**The ionisation energy, electron affinity and band gap of films with (001) faces that contain oxygen from calculation**

I calculated the ionisation energy, electron affinity and band gap of 15 films with (001) faces that contain oxygen with LDA, using GPAW 26.7.0, and collect the results in the table below. The crystal structures were relaxed beforehand with PBEsol.

\begin{tabular}{lrrrrr}
\hline
crystal & crystal structure & film & ionisation energy (eV) & electron affinity (eV) & band gap (eV) \\
\hline
Ti3Ta2O10(001) & – & 7 Å, Ta at the surface & 4.02 & 3.8 & 0.178 \\
CaMgO4(001) & P2\_1/c & 7.7 Å & 4.89 & 1.9 & 2.948 \\
TeO2(001) & P4\_12\_12 & 9.3 Å & 5.59 & 3.2 & 2.412 \\
LiGaO2(001) & P4\_12\_12 & 4.8 Å & 6.34 & 3.8 & 2.535 \\
LiAlO2(001) & P4\_12\_12 & 7.8 Å & 6.61 & 2.9 & 3.749 \\
In2O3(001) & C2/c & 10.6 Å & 6.64 & 5.3 & 1.311 \\
HfO2(001) & rutile & 6.4 Å & 6.87 & 2.8 & 4.084 \\
AlGaO3(001) & C2/m & 11.1 Å & 6.99 & 5.1 & 1.871 \\
Ga2O3(001) & C2/m & 11.3 Å & 7.13 & 6.0 & 1.116 \\
TiO2(001) & C2/m & 12.5 Å & 7.27 & 4.7 & 2.526 \\
GeO2(001) & rutile & 7.2 Å & 7.30 & 6.8 & 0.520 \\
GeSnO4(001) & P2\_1/c & 7.6 Å & 7.40 & 6.6 & 0.836 \\
ZrO2(001) & – & 8 Å, O at the surface & 7.46 & 3.7 & 3.759 \\
MgWO4(001) & P2/c & 9.9 Å & 7.48 & 4.4 & 3.119 \\
Ta2O5(001) & C2/c & 13.4 Å & 8.72 & 6.1 & 2.642 \\
\hline
\end{tabular}

I find the largest band gap for HfO2(001) (4.084 eV) and the smallest band gap for Ti3Ta2O10(001) (0.178 eV). I observe a general tendency for the band gap to be smaller in crystals whose electron affinity is larger, with some exceptions. The trend breaks down for Ta2O5(001) relative to Ti3Ta2O10(001). Its electron affinity is larger, at 6.1 eV against 3.8 eV, but its band gap is larger, at 2.642 eV against 0.178 eV.